**Calculated density and mean nearest-neighbour distance for crystals that contain tungsten**

The density and mean nearest-neighbour distance of 17 crystals that contain tungsten were calculated with PBEsol, using VASP 6.6.1, and are given in the table. Mean atomic mass is taken from the formula alone.

```
crystal	density (g/cm³)	mean nearest-neighbour distance (Å)	mean atomic mass (u)
Ru3WGe4 (R3)	11.2	2.4516	97.20
TaNi6W (P-6m2)	12.7	2.4988	89.62
TiW6 (C2/m)	17.5	2.7052	164.42
Mg3WS6 (Fm-3m)	3.5	2.5349	44.91
W2Si3C5 (P3m1)	7.5	1.9177	51.20
Nb2CrWN4 (Pmm2)	10.0	2.1465	59.71
TiNb2Co8W (P3m1)	10.3	2.4405	74.08
Co6WMo (P-6m2)	11.9	2.4615	79.17
MgWH2O5 (P-1)	4.5	1.5458	32.24
GaPt2W (Heusler)	17.4	2.7106	160.93
NbW3 (P2/m)	16.7	2.7455	161.11
TaCo4W (F-43m)	14.0	2.4589	100.09
Cr2WB3 (C2/m)	9.9	1.9774	53.38
HfWSi2 (Pmc2_1)	11.4	2.5268	104.62
TiAl3WSn (Fdd2)	6.2	2.6726	71.89
HfTa2WO8 (P-1)	10.0	2.0182	71.02
VW3O8 (C2/m)	9.5	1.9555	60.87
```

On the whole, mean nearest-neighbour distance follows mean atomic mass: the higher the mean atomic mass, the larger the mean nearest-neighbour distance, with exceptions. One exception: the mean atomic mass of TiNb2Co8W is higher than that of Mg3WS6, 74.08 u against 44.91 u, yet its mean nearest-neighbour distance, 2.4405 Å, is smaller than 2.5349 Å. The same holds for TaCo4W and TiAl3WSn, with 100.09 u and 71.89 u for mean atomic mass, and 2.4589 Å and 2.6726 Å for mean nearest-neighbour distance. So TaCo4W combines the higher mean atomic mass with the smaller mean nearest-neighbour distance. NbW3 has the largest mean nearest-neighbour distance at 2.7455 Å. MgWH2O5 has the smallest mean nearest-neighbour distance at 1.5458 Å. For TiAl3WSn and HfTa2WO8, mean atomic mass nearly matches (71.89 u vs 71.02 u), but mean nearest-neighbour distance does not (2.6726 Å vs 2.0182 Å).